For 9 crystals with the wurtzite structure I computed the elastic constant C12, static permittivity, lattice parameter c and c-axis phonon-limited hole mobility at 300 K with PBEsol. The calculations were carried out in Quantum ESPRESSO, and the table summarizes the results. The mobility also draws on other calculations: HSE06 bands from VASP, and GGA electron–phonon couplings from Quantum ESPRESSO.

| crystal | C12 (GPa) | static relative permittivity | c (Å) | c-axis phonon-limited hole mobility at 300 K (cm²/(V s)) |
|---|---|---|---|---|
| BeTe | 36 | 8.5 | 6.519 | 525.1 |
| AlP | 61 | 10.6 | 6.337 | 78.1 |
| BAs | 59 | 9.8 | 5.568 | 3204.1 |
| BeSe | 49 | 7.7 | 5.958 | 196.8 |
| BN | 139 | 6.8 | 4.205 | 361.2 |
| MgSe | 41 | 7.3 | 6.777 | 33.6 |
| BeS | 58 | 7.2 | 5.624 | 128.3 |
| SiC | 109 | 10.6 | 5.048 | 120.0 |
| BP | 63 | 9.4 | 5.275 | 1639.1 |

As a rule, though not without exception, a crystal with a larger lattice parameter c has a lower elastic constant C12 here. An exception is AlP: its lattice parameter c of 6.337 Å is larger than that of BeS (5.624 Å), but its elastic constant C12 is higher, 61 GPa compared with 58 GPa.

Averaged over the 3 crystals that contain beryllium, the elastic constant C12 is 48 GPa. For the other crystals the mean is 79 GPa. The series BN 139 GPa, BP 63 GPa, BAs 59 GPa differs only in one element, taken down a group, and the elastic constant C12 falls monotonically along it. Of the crystals in the table, BN has the highest elastic constant C12, 139 GPa, and BeTe has the lowest, 36 GPa.